**Calculated minimum direct gap, electron affinity and ionisation energy of films that contain sulfur**

For 8 films that contain sulfur we compute the minimum direct gap, electron affinity and ionisation energy with RPBE in VASP 6.6.1. The table gives the values. Before these calculations, we relax the crystal structures with PBE.

```json
[
  {"crystal": "Na2Bi2TeS3(010)", "crystal structure": "Cm", "film": "10.4 Å", "minimum direct gap (eV)": 1.01, "electron affinity (eV)": 3.617, "ionisation energy (eV)": 4.6},
  {"crystal": "MgZnSeS(11-20)", "crystal structure": "P3m1", "film": "6.1 Å", "minimum direct gap (eV)": 2.76, "electron affinity (eV)": 3.168, "ionisation energy (eV)": 5.9},
  {"crystal": "Pb5SeS4(010)", "crystal structure": "C2/m", "film": "8.6 Å", "minimum direct gap (eV)": 1.50, "electron affinity (eV)": 3.147, "ionisation energy (eV)": 4.6},
  {"crystal": "KSClO3(001)", "crystal structure": "–", "film": "7 Å, S at the surface", "minimum direct gap (eV)": 2.20, "electron affinity (eV)": 3.807, "ionisation energy (eV)": 6.0},
  {"crystal": "Pb6SeS5(100)", "crystal structure": "C2/m", "film": "12.8 Å", "minimum direct gap (eV)": 1.20, "electron affinity (eV)": 3.201, "ionisation energy (eV)": 4.4},
  {"crystal": "ZnCd2Se2S(010)", "crystal structure": "Cm", "film": "8.4 Å", "minimum direct gap (eV)": 1.70, "electron affinity (eV)": 4.058, "ionisation energy (eV)": 5.8},
  {"crystal": "LaCuSO(100)", "crystal structure": "P4/nmm", "film": "8.0 Å", "minimum direct gap (eV)": 1.83, "electron affinity (eV)": 2.151, "ionisation energy (eV)": 3.9},
  {"crystal": "SrS(110)", "crystal structure": "rock salt", "film": "12.8 Å", "minimum direct gap (eV)": 2.22, "electron affinity (eV)": 1.829, "ionisation energy (eV)": 4.0}
]
```

The largest value of the electron affinity belongs to ZnCd2Se2S(010) (4.058 eV) and the smallest to SrS(110) (1.829 eV). Crystals with a higher ionisation energy mostly have a larger electron affinity as well. A case that does not fit is the comparison of MgZnSeS(11-20) (ionisation energy 5.9 eV, electron affinity 3.168 eV) with Na2Bi2TeS3(010) (ionisation energy 4.6 eV, electron affinity 3.617 eV), where the higher ionisation energy is accompanied by a smaller electron affinity.